Below are 10 crystals of space group I-42m. Their volume per atom and band gap come from PBEsol calculations carried out in Quantum ESPRESSO. The mean atomic mass needs no calculation beyond the formula itself. PBEsol usually underestimates band gaps compared with measurement.

| crystal | mean atomic mass (u) | volume per atom (Å³) | band gap (eV) |
|---|---|---|---|
| BaNbAl2O6 | 38.0 | 10.6 | 0.00 |
| Zr3GeO8 | 39.5 | 10.9 | 4.06 |
| NaScRu2O6 | 36.6 | 10.9 | 0.00 |
| KScRu2O6 | 38.2 | 11.2 | 0.00 |
| RbScRu2O6 | 42.9 | 11.4 | 0.00 |
| BeHg3O4 | 84.3 | 13.9 | 0.00 |
| Rb3NbO8 | 39.8 | 16.5 | 2.84 |
| La4FeCo3Si4 | 75.1 | 19.1 | 0.00 |
| CdCu2SnS4 | 60.8 | 20.7 | 0.00 |
| Pt4Te3S | 149.4 | 24.1 | 0.00 |

Comparing any two crystals, the one with the higher mean atomic mass usually has the larger volume per atom too. BeHg3O4 and CdCu2SnS4 go against this tendency: BeHg3O4 has the higher mean atomic mass (84.3 u against 60.8 u), yet its volume per atom, 13.9 Å³, is smaller than that of CdCu2SnS4, 20.7 Å³. The mean atomic mass is 39.5 u for Zr3GeO8 and 39.8 u for Rb3NbO8, nearly the same. The volume per atom, however, is 10.9 Å³ for Zr3GeO8 and 16.5 Å³ for Rb3NbO8.